**Crystals that contain selenium and their minimum direct gap, mean nearest-neighbour distance and density**

For 11 crystals that contain selenium, we calculated the minimum direct gap, mean nearest-neighbour distance and density with HSE06, running the unnamed code. Here is what came out. The mean atomic mass is not a calculated result. It follows directly from the formula.

| crystal | structure | minimum direct gap (eV) | mean nearest-neighbour distance (Å) | density (g/cm³) | mean atomic mass (u) |
|---|---|---|---|---|---|
| MgZnSe2 | R3m | 2.686 | 2.50 | 4.2 | 61.9 |
| ZnSe | P6_3mc | 2.343 | 2.47 | 5.2 | 72.2 |
| CdSe | zinc blende | 1.478 | 2.66 | 5.5 | 95.7 |
| CdSe | wurtzite | 1.530 | 2.66 | 5.5 | 95.7 |
| TiPbSe3 | P4mm | 0.782 | 2.51 | 5.7 | 98.4 |
| Bi2SeO2 | I4/mmm | 2.186 | 2.50 | 9.6 | 105.8 |
| HfSe2 | P4_2/nmc | 0.889 | 2.66 | 7.9 | 112.1 |
| Pb2SeS | P4/mmm | 0.694 | 3.04 | 7.8 | 131.4 |
| SnPb4TeSe4 | R3m | 0.640 | 3.08 | 7.7 | 139.1 |
| Pb6Te3SeS2 | Pmmm | 0.433 | 3.13 | 7.8 | 147.4 |
| Pb2TeSe | C2/m | 0.982 | 3.10 | 8.1 | 155.2 |

- As a rough rule here, the larger the mean nearest-neighbour distance, the higher the mean atomic mass.
- Compare CdSe (zinc blende) with Bi2SeO2. The mean nearest-neighbour distance is larger for CdSe (zinc blende) (2.66 Å against 2.50 Å), but the mean atomic mass of CdSe (zinc blende) is lower (95.7 u against 105.8 u).
- The mean nearest-neighbour distance is largest for Pb6Te3SeS2 and smallest for ZnSe, with values of 3.13 Å and 2.47 Å.